**Calculated defect formation energy and gap between filled and empty levels of point defects in crystals that contain zinc**

Listed below are 9 point defects in crystals that contain zinc, each with its defect formation energy and gap between filled and empty levels as calculated with PBE in VASP.

| crystal | crystal structure | defect | defect formation energy (eV) | gap between filled and empty levels (eV) |
|---|---|---|---|---|
| ZnIn2GeO6 | R-3 | In-on-Zn antisite, cell of 40 atoms | 0.489 | 0.00 |
| ZnCdTe2 | R3m | Zn vacancy, cell of 27 atoms | 2.361 | 0.00 |
| HfZnSb2 | R3m | Cu interstitial, cell of 29 atoms | −1.117 | 0.00 |
| MgZn2HgS4 | P3m1 | Hg vacancy, cell of 31 atoms | 2.329 | 0.00 |
| ZnAl6SiN8 | Pm | Zn-on-N antisite (site 5 of 6), cell of 32 atoms | 9.536 | 0.26 |
| CdZnS2 | P3m1 | S vacancy (next to 1 Cd and 3 Zn), cell of 35 atoms | 2.980 | 1.43 |
| Zn2SeS | P3m1 | S vacancy (site 1 of 2), cell of 31 atoms | 3.495 | 1.54 |
| Mg3ZnO4 | P-6m2 | Zn-on-Mg antisite (site 1 of 2), cell of 32 atoms | 2.632 | 1.86 |
| Mg5ZnO6 | C2/m | O vacancy (next to 5 Mg and 1 Zn), cell of 35 atoms | 5.875 | 2.67 |

Splitting the table, the 3 crystals that contain oxygen average 1.51 eV in gap between filled and empty levels, and the rest 0.54 eV. A larger gap between filled and empty levels is, for the most part, accompanied by a higher defect formation energy. An exception appears with the Zn-on-Mg antisite in Mg3ZnO4 and the Zn-on-N antisite in ZnAl6SiN8. Although the Zn-on-Mg antisite in Mg3ZnO4 has the larger gap between filled and empty levels (1.86 eV against 0.26 eV), its defect formation energy of 2.632 eV is lower than the 9.536 eV of the Zn-on-N antisite in ZnAl6SiN8.

Defect energies refer to neutral defects, with atoms exchanged with the pure elements.